This table collects calculated maximum zone-centre phonon frequency without LO shift, formation energy and density of states near the Fermi level for 10 crystals of space group P4/mmm that contain tellurium. The calculations were carried out in VASP with PBE. The mean atomic mass in the table is not a calculated result, as it follows directly from the chemical formula.

| crystal | max. phonon at Γ, no LO shift (cm⁻¹) | mean atomic mass (u) | formation energy (eV/atom) | DOS within 0.2 eV of the Fermi level (states/eV per atom) |
|---|---|---|---|---|
| ZnSnTe2 | 96.0 | 109.8 | 0.095 | 0.59 |
| MnCrTe2 | 170.0 | 90.5 | -0.014 | 0.51 |
| GaCuTeSe | 169.9 | 85.0 | -0.143 | 0.45 |
| GaAgTeSe | 149.1 | 96.0 | -0.163 | 0.43 |
| GaAuTeSe | 172.2 | 118.3 | -0.167 | 0.39 |
| GaInTeSe | 155.2 | 97.8 | -0.283 | 0.36 |
| SiTeH2 | 1164.6 | 39.4 | 0.272 | 0.34 |
| NaSc2HgTe4 | 210.1 | 103.0 | -0.797 | 0.33 |
| Zn3SnTe4 | 137.4 | 103.2 | -0.169 | 0.32 |
| Cd3SnTe4 | 116.0 | 120.8 | -0.287 | 0.29 |

The density of states near the Fermi level ranges from 0.29 states/eV per atom for Cd3SnTe4 up to 0.59 states/eV per atom for ZnSnTe2. There is a general tendency for the formation energy to be higher where the density of states near the Fermi level is higher. One exception concerns GaCuTeSe and SiTeH2. The density of states near the Fermi level is higher for GaCuTeSe (0.45 states/eV per atom) than for SiTeH2 (0.34 states/eV per atom), while the formation energy of GaCuTeSe, at -0.143 eV/atom, is lower than that of SiTeH2, at 0.272 eV/atom. Along GaCuTeSe 0.45 states/eV per atom, GaAgTeSe 0.43 states/eV per atom, GaAuTeSe 0.39 states/eV per atom the density of states near the Fermi level drops with each step down the group.